# Computed Fermi velocities for crystals of space group Amm2

The table lists the Fermi velocities of 12 crystals of space group Amm2, calculated with LDA in VASP 6.6.1. The column for mean atomic mass is derived from the formula alone.

| crystal | mean atomic mass (u) | mean Fermi velocity (×10⁵ m/s) |
|---|---|---|
| CoCuBC | 36.33 | 2.7 |
| ZrTiGe2 | 71.09 | 3.6 |
| CuPt | 129.31 | 4.5 |
| CuRuBC | 46.86 | 3.6 |
| FePtB2 | 68.14 | 2.4 |
| CaHfPt2 | 152.18 | 4.6 |
| FeCuBC | 35.55 | 2.2 |
| ZrSiGe2 | 66.14 | 4.5 |
| CuAu | 130.26 | 11.8 |
| CdCu | 87.98 | 12.4 |
| CrWB2 | 64.36 | 4.2 |
| FeCoB2 | 34.10 | 1.8 |

CdCu has the highest Fermi velocity in the table (12.4 ×10⁵ m/s), and FeCoB2 has the lowest Fermi velocity (1.8 ×10⁵ m/s). Across the table, mean atomic mass and Fermi velocity largely rise together.

FePtB2 has a higher mean atomic mass than CuRuBC, 68.14 u against 46.86 u, but a lower Fermi velocity, 2.4 ×10⁵ m/s against 3.6 ×10⁵ m/s. This runs against the trend. Splitting the table into the 6 crystals that contain boron and the rest gives mean Fermi velocities of 2.8 ×10⁵ m/s and 6.9 ×10⁵ m/s. With almost equal mean atomic masses, 129.31 u and 130.26 u, CuPt and CuAu still differ clearly in Fermi velocity: 4.5 ×10⁵ m/s against 11.8 ×10⁵ m/s. These calculations do not show whether all of these crystals can be made. Some exist only on paper.